# Calculated net spin moment per atom and band gap of crystals that contain chlorine

For 11 crystals that contain chlorine, the table gives the net spin moment per atom and band gap. These are calculated values, obtained with r2SCAN in VASP. The crystal structures used here had been relaxed beforehand with rev-vdW-DF2. Unlike the other columns, the mean atomic mass needs no calculation of this kind, since the formula alone fixes it.

```
crystal     structure  net moment per atom (μB)  mean atomic mass (u)  band gap (eV)
MoSnCl4          P2/m                       0.4                 59.41           0.00
MnPbCl6            R3                       0.4                 59.35           1.25
Mn2PCl           P4mm                       0.0                 44.08           0.30
ZrTiCl6         P-31m                       0.1                 43.97           0.00
CoCl2            C2/m                       0.0                 43.28           1.43
CoCl2            R-3m                       1.0                 43.28           1.46
NiCl2       CdI2 type                       0.7                 43.20           2.15
MnGeCl6            R3                       0.6                 42.53           1.48
FeCl2            R-3m                       1.3                 42.25           0.00
Cr4S3Cl4O        Pmm2                       1.0                 38.50           0.54
Cr3AlCl4O4       Amm2                       0.8                 32.40           1.68
```

On the whole, the mean atomic mass is lower where the net spin moment per atom is larger, although this is a tendency and not a strict rule. One exception: MoSnCl4 has a larger net spin moment per atom than CoCl2 (C2/m) (0.4 μB against 0.0 μB), while its mean atomic mass is higher (59.41 u against 43.28 u). CoCl2 (R-3m) and MnGeCl6 also go against the tendency. Although CoCl2 (R-3m) has the larger net spin moment per atom (1.0 μB compared with 0.6 μB), its mean atomic mass (43.28 u) is higher than that of MnGeCl6 (42.53 u).